**Crystals that contain zirconium and their computed bulk modulus, volume per atom and density of states near the Fermi level**

The bulk modulus, volume per atom and density of states near the Fermi level shown in the table for 9 crystals that contain zirconium are not measured but computed, using r2SCAN+rVV10 as implemented in VASP.

```
crystal   structure  bulk modulus (GPa)  volume per atom (Å³)  DOS within 0.2 eV of the Fermi level (states/eV per atom)
ZrN       rock salt              269.04                  12.0                                                      0.322
ZrC       rock salt              233.93                  13.0                                                      0.134
Zr2Pd        I4/mmm              133.65                  19.8                                                      0.628
ZrCu      CsCl type              130.46                  17.1                                                      1.382
ZrAs      rock salt              129.01                  20.2                                                      0.476
ZrSi      rock salt              118.12                  19.6                                                      0.219
ZrHg3    Cu3Au type              100.29                  21.3                                                      0.814
ZrCd3    Cu3Au type               90.84                  20.8                                                      0.755
ZrIn3    Cu3Au type               84.76                  22.2                                                      0.526
```

- Of all the crystals in the table, ZrN has the highest bulk modulus, at 269.04 GPa, whereas ZrIn3 has the lowest bulk modulus, at 84.76 GPa.
- The table suggests that the volume per atom runs against the bulk modulus, so that a higher bulk modulus generally goes along with a smaller volume per atom.
- Zr2Pd and ZrCu run against this tendency. Zr2Pd has the higher bulk modulus (133.65 GPa against 130.46 GPa), while its volume per atom of 19.8 Å³ is larger than the 17.1 Å³ of ZrCu.